# Crystals that contain tin: formation energy, volume per atom and density

We ran PBEsol calculations in the unnamed code for 8 crystals that contain tin. The table shows the resulting formation energy, volume per atom and density. Mean atomic masses come from the formulas, not from the calculations.

```
crystal     structure  formation energy (eV/atom)  volume per atom (Å³)  mean atomic mass (u)  density (g/cm³)
Y4Pt4Ge3Sn      P-43m                      -0.942                22.058                   123             9.24
Co2Sn3Pb         Fmm2                      -0.021                18.345                   114            10.28
SrSnSb             R3                      -0.464                34.459                   109             5.27
CaCuAuSn2         P-1                      -0.434                22.280                   108             8.02
HfTiSn2O6        I4mm                      -2.424                13.285                    56             7.00
ZnSnN2            R3m                       0.052                13.500                    53             6.52
Ge2SnO3        I4/mmm                      -0.849                16.997                    52             5.08
Na4TiSnO6          C2                      -2.103                11.585                    30             4.23
```

- Across the table, the density ranges from 4.23 g/cm³ for Na4TiSnO6 to 10.28 g/cm³ for Co2Sn3Pb.
- The density and the mean atomic mass mostly go together: a higher density usually means a higher mean atomic mass.
- HfTiSn2O6 is an exception. Its density is higher than that of SrSnSb (7.00 g/cm³ against 5.27 g/cm³), but its mean atomic mass is lower (56 u against 109 u).
- Why is SrSnSb less dense than HfTiSn2O6 when its atoms are heavier? Its atoms take up more room: 34.459 Å³ per atom against 13.285 Å³. Density is mean atomic mass over volume per atom.
- For the 3 crystals that contain oxygen, the density averages 5.44 g/cm³. The remaining crystals average 7.87 g/cm³.